**Density of states near the Fermi level and substitution energy of arsenic-doped crystals**

Below are the density of states near the Fermi level and substitution energy of 20 arsenic-doped crystals. None of these numbers are measured. They come from PBE+D3(BJ) calculations done in GPAW.

```
crystal      crystal structure                      defect  DOS within 0.4 eV of the Fermi level (states/eV per atom)  substitution energy (eV)
HfSnSe4                   P2/m  As-doped, cell of 24 atoms                                                       0.20                     1.576
NbMoSe4                  P-6m2  As-doped, cell of 24 atoms                                                       0.43                     1.626
TiMoSe4                  P-6m2  As-doped, cell of 24 atoms                                                       0.45                     1.389
ZrTiTe2Se2                  Pm  As-doped, cell of 24 atoms                                                       0.35                     1.332
Hf3Ta2Se4S6               P3m1  As-doped, cell of 45 atoms                                                       0.35                     1.976
ZrHfTi2Se8                P2/m  As-doped, cell of 24 atoms                                                       0.32                     1.738
Nb4Se5S3                  P3m1  As-doped, cell of 36 atoms                                                       0.72                     1.467
TaNbSe2S2                 P3m1  As-doped, cell of 24 atoms                                                       0.60                     2.077
TaS2                  P6_3/mmc  As-doped, cell of 24 atoms                                                       0.65                     2.354
TiPtSe4                  P-3m1  As-doped, cell of 24 atoms                                                       0.27                     1.232
HfTiSe2S2                   Pm  As-doped, cell of 24 atoms                                                       0.23                     1.732
Pt4Te3Se3S2               P3m1  As-doped, cell of 36 atoms                                                       0.30                    -0.135
TaWS4                    P-6m2  As-doped, cell of 24 atoms                                                       0.37                     2.418
TaNbTe2Se2               P-6m2  As-doped, cell of 24 atoms                                                       0.70                     1.471
TaW2MoS8                 P-6m2  As-doped, cell of 36 atoms                                                       0.21                     2.426
Nb2W2Se7S                   Pm  As-doped, cell of 24 atoms                                                       0.43                     1.625
Pt2TeSeS2                   Pm  As-doped, cell of 24 atoms                                                       0.26                     0.101
NbMoSeS3                  P3m1  As-doped, cell of 24 atoms                                                       0.41                     1.523
TiS2                 CdI2 type  As-doped, cell of 27 atoms                                                       0.30                     2.003
ZrTeSe                   P-6m2  As-doped, cell of 24 atoms                                                       0.45                     1.416
```

At the top end of the substitution energy column sits As-doped TaW2MoS8 with 2.426 eV. At the bottom end sits As-doped Pt4Te3Se3S2 with -0.135 eV. For these crystals, knowing the density of states near the Fermi level does not help much in guessing the substitution energy. If you take only the 3 crystals that contain platinum, their mean substitution energy is 0.399 eV. For the others it is 1.773 eV. The defect energies are for neutral defects, with atoms exchanged with the pure elements.